**Computed density of states near the Fermi level and work function of films that contain gold**

For 13 films that contain gold the density of states near the Fermi level and work function were computed with r2SCAN+SOC, using the unnamed plane-wave code, and the results are listed below. For the structures themselves, a relaxation with r2SCAN was done first, and these calculations start from it.

\begin{tabular}{lrrrr}
\hline
crystal & crystal structure & film & DOS within 0.2 eV of the Fermi level (states/eV per atom) & work function (eV) \\
\hline
V8Au(110) & I4/mmm & 12.5 Å & 1.2 & 4.7 \\
Ta8Au(110) & I4/mmm & 20.4 Å & 0.9 & 4.8 \\
Nb8Au(100) & I4/mmm & 4.8 Å & 0.8 & 3.6 \\
TiAu4(100) & I4/m & 6.5 Å & 0.7 & 5.1 \\
Y5AuTe4(001) & I4/m & 9.1 Å & 0.6 & 3.1 \\
InAu3Sb2(110) & I4/mmm & 5.6 Å & 0.6 & 4.5 \\
Sc3AuRu2(101) & P4/mmm & 12.3 Å & 0.5 & 3.3 \\
Li2GaAu(110) & F-43m & 6.5 Å & 0.4 & 3.7 \\
SrZnAu5(100) & I-4m2 & 3.6 Å & 0.4 & 4.9 \\
AuSnSb(001) & P2\_13 & 10.0 Å & 0.3 & 4.5 \\
AgAu3(100) & I4/mmm & 6.1 Å & 0.3 & 4.9 \\
Ag8Au(110) & I4/mmm & 18.2 Å & 0.3 & 4.2 \\
Zn5Au(10-10) & P-62m & 12.4 Å & 0.2 & 3.9 \\
\hline
\end{tabular}

For these crystals, knowing the density of states near the Fermi level does not help much in guessing the work function. V8Au(110) has the highest density of states near the Fermi level, at 1.2 states/eV per atom, while Zn5Au(10-10) has the lowest, at 0.2 states/eV per atom.